**Work function, surface energy, density of states near the Fermi level and mean nearest-neighbour distance of films that contain tungsten: calculated values**

The table below lists the work function, surface energy, density of states near the Fermi level and mean nearest-neighbour distance of 6 films that contain tungsten. All values were calculated with PBEsol in the unnamed plane-wave code.

| crystal | crystal structure | film | work function (eV) | surface energy (J/m²) | DOS within 0.2 eV of the Fermi level (states/eV per atom) | mean nearest-neighbour distance (Å) |
|---|---|---|---|---|---|---|
| RuWO4(010) | Cmmm | 10.2 Å | 5.20 | 1.21 | 0.438 | 1.94 |
| WGe2(100) | I4/mmm | 14.9 Å | 4.83 | 2.18 | 0.476 | 2.65 |
| Nb5W2(100) | I4/mmm | 8.0 Å | 3.87 | 3.12 | 1.012 | 2.69 |
| WMo5(100) | P2/m | 5.4 Å | 4.06 | 3.47 | 1.224 | 2.51 |
| VW3(010) | Cmmm | 6.7 Å | 4.98 | 3.56 | 1.008 | 2.64 |
| W6Mo(110) | C2/m | 8.6 Å | 4.64 | 3.80 | 0.783 | 2.61 |

The work function ranges from 3.87 eV for Nb5W2(100) to 5.20 eV for RuWO4(010). As a rule, though with some deviations, the crystals whose work function is larger are those whose density of states near the Fermi level is lower. WMo5(100) and Nb5W2(100) do not follow the tendency. The work function is 4.06 eV for WMo5(100) and 3.87 eV for Nb5W2(100), so larger for WMo5(100), while the density of states near the Fermi level of WMo5(100) (1.224 states/eV per atom) is higher than that of Nb5W2(100) (1.012 states/eV per atom).